# Calculated band gaps for crystals that contain cadmium

The 12 crystals that contain cadmium in this table are compared by band gaps. The calculations used vdW-DF2 and were run in SIESTA 5.4.2. Before these calculations, the structures had been relaxed with a different method, PBE. The mean atomic mass follows from the formula of each crystal and therefore does not depend on the calculations.

```json
[
  {"crystal": "MnCdTe2", "structure": "R3m", "mean atomic mass (u)": 105.6, "band gap (eV)": 0.44},
  {"crystal": "Zn3CdO4", "structure": "Amm2", "mean atomic mass (u)": 46.6, "band gap (eV)": 0.38},
  {"crystal": "CdS", "structure": "wurtzite", "mean atomic mass (u)": 72.2, "band gap (eV)": 1.15},
  {"crystal": "HfIn2CdO6", "structure": "P-6m2", "mean atomic mass (u)": 61.7, "band gap (eV)": 0.00},
  {"crystal": "MgCd3O4", "structure": "P-43m", "mean atomic mass (u)": 53.2, "band gap (eV)": 0.55},
  {"crystal": "ScCd3Ag4", "structure": "Im-3m", "mean atomic mass (u)": 101.7, "band gap (eV)": 0.00},
  {"crystal": "MnCd3", "structure": "P4/mmm", "mean atomic mass (u)": 98.0, "band gap (eV)": 0.00},
  {"crystal": "Sc4ZnCdO8", "structure": "F-43m", "mean atomic mass (u)": 34.7, "band gap (eV)": 3.05},
  {"crystal": "ZnIn4CdO8", "structure": "F-43m", "mean atomic mass (u)": 54.6, "band gap (eV)": 0.98},
  {"crystal": "ZnGa4CdO8", "structure": "F-43m", "mean atomic mass (u)": 41.8, "band gap (eV)": 1.83},
  {"crystal": "Be3CdHgSe5", "structure": "Imm2", "mean atomic mass (u)": 73.5, "band gap (eV)": 1.40},
  {"crystal": "ZnAl4CdO8", "structure": "F-43m", "mean atomic mass (u)": 29.6, "band gap (eV)": 3.34}
]
```

Sorted by band gap, the crystals fall roughly into the reverse order by mean atomic mass. A larger band gap usually comes with a lower mean atomic mass. Be3CdHgSe5 and Zn3CdO4 run against this tendency. Although the band gap of Be3CdHgSe5 is larger, 1.40 eV as against 0.38 eV, its mean atomic mass (73.5 u) is higher than that of Zn3CdO4 (46.6 u). Another exception is MnCdTe2. Its band gap of 0.44 eV is larger than the 0.00 eV of HfIn2CdO6, yet its mean atomic mass, 105.6 u, is higher than that of HfIn2CdO6 (61.7 u). The members of the series ZnAl4CdO8 3.34 eV, ZnGa4CdO8 1.83 eV, ZnIn4CdO8 0.98 eV differ in a single element, taken from successive periods of one group. The band gap drops from each member to the next.